Calculated degree of spin polarisation near the Fermi level, mean nearest-neighbour distance and maximum atomic spin moment for crystals that contain iron

For 6 crystals that contain iron we calculated degree of spin polarisation near the Fermi level, mean nearest-neighbour distance and maximum atomic spin moment with LDA, using SIESTA, and collected the results in the table.

| crystal | degree of spin polarisation (%) | mean nearest-neighbour distance (Å) | max. spin moment of an atom (μB) |
|---|---|---|---|
| SrFePbBi (I4/mmm) | 46 | 2.94 | 2.5 |
| FeAu (R-3m) | 69 | 2.69 | 2.8 |
| Fe2NiPt (Pmm2) | 31 | 2.50 | 2.6 |
| FeNi (Pmmn) | 17 | 2.41 | 2.3 |
| Mn2FeNi (P4/mmm) | 15 | 2.40 | 2.4 |
| MnFe (CsCl type) | 51 | 2.38 | 1.6 |

SrFePbBi tops the table in mean nearest-neighbour distance with 2.94 Å, while MnFe comes last with 2.38 Å. The mean nearest-neighbour distance and the maximum atomic spin moment tend to rise together: a larger mean nearest-neighbour distance usually comes with a larger maximum atomic spin moment. An exception appears with SrFePbBi (mean nearest-neighbour distance 2.94 Å, maximum atomic spin moment 2.5 μB) and FeAu (mean nearest-neighbour distance 2.69 Å, maximum atomic spin moment 2.8 μB): the crystal with the larger mean nearest-neighbour distance, SrFePbBi, has the smaller maximum atomic spin moment. With a mean nearest-neighbour distance of 2.40 Å for Mn2FeNi and 2.38 Å for MnFe, the two are close in mean nearest-neighbour distance. Their maximum atomic spin moments, 2.4 μB and 1.6 μB, are clearly apart.